I ran PBEsol calculations in VASP 6.6.1 for 9 point defects in crystals that contain sulfur, and the table gives the maximum shift of a host atom and gap between filled and empty levels that came out of them.

| crystal | crystal structure | defect | max. shift of a host atom (Å) | gap between filled and empty levels (eV) |
|---|---|---|---|---|
| Zr2SiGeS2 | P-4m2 | Ge interstitial, cell of 25 atoms | 0.4 | 0.00 |
| ZnIn2S4 | spinel | S vacancy, cell of 27 atoms | 1.2 | 0.60 |
| Zn3Hg2Te3S2 | R3m | S vacancy (next to 4 Hg), cell of 29 atoms | 1.9 | 0.00 |
| MgZn3SeS3 | R3m | Zn vacancy (next to 4 S), cell of 31 atoms | 0.1 | 0.00 |
| MgCdSeS | R3m | H interstitial, cell of 29 atoms | 0.4 | 0.00 |
| KPt2S3 | R-3m | K vacancy, cell of 23 atoms | 0.1 | 0.00 |
| ZnCdSeS | P3m1 | Cd vacancy, cell of 35 atoms | 0.2 | 0.00 |
| As2S3 | – | As vacancy (site 3 of 4), sheet, cell of 19 atoms | 1.8 | 0.00 |
| Mg2Zn3S5 | R3m | Zn interstitial, cell of 31 atoms | 0.1 | 1.15 |

If I take the 3 crystals that contain magnesium, their maximum shifts of a host atom average 0.2 Å. For the rest of the table the average is 0.9 Å. The gap between filled and empty levels and the maximum shift of a host atom do not appear to be related in any clear way here.